**Crystals that contain antimony: shear modulus and Poisson's ratio**

Calculated values of shear modulus and Poisson's ratio are given for 10 crystals that contain antimony. The calculations used MACE-MPA-0 in MACE.

| crystal | structure | shear modulus (GPa) | Poisson's ratio |
|---|---|---|---|
| In3Sb2P | Cmcm | 16.6 | 0.321 |
| AlSb3P4 | Pmm2 | 19.3 | 0.309 |
| Al2In4B2Sb3As5 | Amm2 | 19.4 | 0.343 |
| AlGaInSb3 | Cm | 22.7 | 0.294 |
| Al3Ga2InSb6 | Pm | 23.7 | 0.292 |
| AlGa3InSb5 | Imm2 | 23.8 | 0.287 |
| Ga3InSbAs2P | Pmm2 | 28.6 | 0.288 |
| Y2BiSb | P4/mmm | 32.9 | 0.251 |
| In2Ni3Sb | P6/mmm | 43.8 | 0.312 |
| PtSb2 | Pa-3 | 47.1 | 0.283 |

- The highest Poisson's ratio belongs to Al2In4B2Sb3As5 and the lowest Poisson's ratio to Y2BiSb.
- Where the Poisson's ratio is higher, the shear modulus is mostly lower.
- Compare In2Ni3Sb with Al3Ga2InSb6: the Poisson's ratio is 0.312 against 0.292, so higher for In2Ni3Sb, while the shear modulus of In2Ni3Sb is higher, 43.8 GPa against 23.7 GPa.
- AlSb3P4 (0.309) and In2Ni3Sb (0.312) differ little in Poisson's ratio. Their shear modulus, however, is 19.3 GPa and 43.8 GPa respectively.